Listed below are 8 point defects in crystals that contain hafnium together with their maximum atomic spin moment and maximum gap near the Fermi level. These values were obtained from calculations with PBEsol performed in CP2K. The calculations used structures that had previously been relaxed with PBE.

| crystal | crystal structure | defect | max. spin moment of an atom (μB) | max. gap near the Fermi level (eV) |
|---|---|---|---|---|
| HfSnO4 | I4_1/amd | V-doped, cell of 24 atoms | 1.1 | 1.100 |
| HfGeO4 | I4_1/a | V-doped, cell of 24 atoms | 1.1 | 1.103 |
| Zr3HfO8 | I-42m | Cu interstitial, cell of 25 atoms | 0.3 | 2.326 |
| ZrHf2TiO8 | Cmm2 | Li interstitial, cell of 25 atoms | 0.5 | 2.709 |
| HfO2 | P4_2/nmc | La-doped, +0.75% biaxial strain in the (001) plane, cell of 24 atoms | 0.1 | 4.541 |
| Li8HfO6 | R-3 | 16.7% N | 0.9 | 3.754 |
| ZrHfO4 | Pban | Bi-doped, cell of 24 atoms | 0.2 | 3.240 |
| HfSiO4 | F-43m | Ga-doped, cell of 24 atoms | 0.1 | 4.642 |

The maximum gap near the Fermi level was largest for Ga-doped HfSiO4, at 4.642 eV, and smallest for V-doped HfSnO4, at 1.100 eV. A tendency was apparent for the maximum gap near the Fermi level to be smaller in crystals whose maximum atomic spin moment was larger. A comparison of Li8HfO6 with 16.7% N and the Cu interstitial in Zr3HfO8 gave a contrary result: Li8HfO6 with 16.7% N had a larger maximum atomic spin moment (0.9 μB, against 0.3 μB for the Cu interstitial in Zr3HfO8), but its maximum gap near the Fermi level was larger (3.754 eV, against 2.326 eV).